Table: formation energy and lattice parameter c of crystals of space group Cm that contain nitrogen

For 8 crystals of space group Cm that contain nitrogen, the table lists formation energy and lattice parameter c. These are calculated values, obtained with PBEsol+D3 in SIESTA 5.4.2.

\begin{tabular}{lrr}
\hline
crystal & formation energy (eV/atom) & c (Å) \\
\hline
Al6PN5 & -1.3717 & 5.164 \\
Ga6PN5 & -0.6165 & 5.381 \\
Al2GaIn3N6 & -0.6891 & 5.808 \\
AlGa2In3N6 & -0.5540 & 5.830 \\
In6PN5 & -0.1349 & 5.910 \\
Al2PN & -0.8371 & 6.010 \\
Ga2PN & -0.3652 & 6.086 \\
In2PN & -0.0543 & 6.637 \\
\hline
\end{tabular}

The lattice parameter c ranges from 5.164 Å for Al6PN5 up to 6.637 Å for In2PN. If you compare two crystals, the one with the higher formation energy usually has the larger lattice parameter c as well. Ga6PN5 goes against this: its formation energy is higher than that of Al2PN (-0.6165 eV/atom against -0.8371 eV/atom), yet its lattice parameter c is smaller (5.381 Å against 6.010 Å).